The numbers below are calculated, not measured: density and mean nearest-neighbour distance for 9 crystals that contain hafnium, obtained with PBEsol in the unnamed code. Keep in mind that the mean atomic mass comes from the formula, not from the calculations.

| crystal | structure | density (g/cm³) | mean atomic mass (u) | mean nearest-neighbour distance (Å) |
|---|---|---|---|---|
| HfTi2Pb3O9 | P4/mmm | 9.04 | 69.3 | 2.126 |
| HfTa2Nb3N6 | Amm2 | 11.81 | 75.3 | 2.185 |
| Hf2SnO6 | Immm | 9.77 | 63.5 | 2.179 |
| HfCd3 | I4/mmm | 10.52 | 128.9 | 3.041 |
| Hf3PbO8 | Immm | 9.35 | 72.6 | 2.089 |
| Y3HfN4 | Cmmm | 7.77 | 62.7 | 2.329 |
| Hf2CN | P4/mmm | 13.46 | 95.7 | 2.277 |
| Hf2TaNbSi4 | Pmmm | 9.54 | 92.9 | 2.624 |
| Hf2TiGeO8 | Pm | 7.68 | 50.5 | 1.893 |

There is a general tendency for the mean atomic mass to be higher when the mean nearest-neighbour distance is larger, but it is a tendency, not a strict rule. Y3HfN4 and Hf3PbO8 go against the trend. The mean nearest-neighbour distance is larger for Y3HfN4 (2.329 Å versus 2.089 Å), but the mean atomic mass of Y3HfN4 (62.7 u) is lower than that of Hf3PbO8 (72.6 u). The largest mean nearest-neighbour distance in the table belongs to HfCd3 (3.041 Å). The smallest belongs to Hf2TiGeO8 (1.893 Å).